### Electron affinity, ionisation energy and minimum direct gap in films that contain zinc

Using the unnamed code and HSEsol, I worked out the electron affinity, ionisation energy and minimum direct gap of 6 films that contain zinc. The results are gathered in the table. The atomic positions and cells had been relaxed with HSE06 before I ran these calculations.

```
crystal           crystal structure    film  electron affinity (eV)  ionisation energy (eV)  minimum direct gap (eV)
MgZn2N2(10-11)                P-3m1   7.7 Å                    3.06                   4.508                    1.445
Zn4CdTe4Se(100)                Imm2   6.4 Å                    3.39                   5.893                    2.506
Zn4CdTeSe4(100)                Imm2   8.2 Å                    3.65                   6.017                    2.365
MgZn2Hg2Te5(100)              I-4m2   8.9 Å                    3.85                   5.560                    1.711
ZnGeO3(001)                    Pnma   5.0 Å                    4.41                   7.644                    3.402
Zn2GeSnAs4(100)                 I-4  11.5 Å                    4.55                   5.413                    1.050
```

I see a general tendency for the ionisation energy to be higher when the minimum direct gap is larger. It is a tendency, not a law. MgZn2N2(10-11) and Zn2GeSnAs4(100) break the pattern. With 1.445 eV, MgZn2N2(10-11) has the larger minimum direct gap (against 1.050 eV for Zn2GeSnAs4(100)), while its ionisation energy of 4.508 eV is lower than the 5.413 eV of Zn2GeSnAs4(100). The largest minimum direct gap in the table belongs to ZnGeO3(001), at 3.402 eV, and the smallest to Zn2GeSnAs4(100), at 1.050 eV.